## Volume per atom and band gap in crystals that contain zinc

The table below lists the volume per atom and band gap of 10 crystals that contain zinc, all calculated with LDA in VASP.

| crystal | structure | volume per atom (Å³) | band gap (eV) |
|---|---|---|---|
| Mg3ZnTe4 | P-4m2 | 31.083 | 1.9 |
| ZnCdHgSe3 | Imm2 | 25.603 | 0.0 |
| ZnSe | P4/nmm | 20.873 | 1.5 |
| Zn2GeS4 | I-42m | 19.916 | 2.3 |
| Zn3SeC | Pmmm | 15.219 | 0.0 |
| ZnHgO2 | R3m | 13.727 | 0.0 |
| Sr2ZnMoO6 | Fm-3m | 12.004 | 1.9 |
| Zn5Cu3O8 | Amm2 | 11.158 | 0.0 |
| MgSc2ZnAl2O8 | Imm2 | 10.376 | 3.9 |
| LiZnN | P4/nmm | 9.751 | 1.1 |

Of all the crystals in the table, Mg3ZnTe4 has the largest volume per atom, at 31.083 Å³, and LiZnN has the smallest, at 9.751 Å³. Knowing the volume per atom of a crystal here tells us little about its band gap. The 4 crystals that contain oxygen have a mean volume per atom of 11.816 Å³, while the rest average 20.407 Å³. Whether every crystal listed here can actually be made is a question these calculations do not answer, and some of them have so far existed only in theory.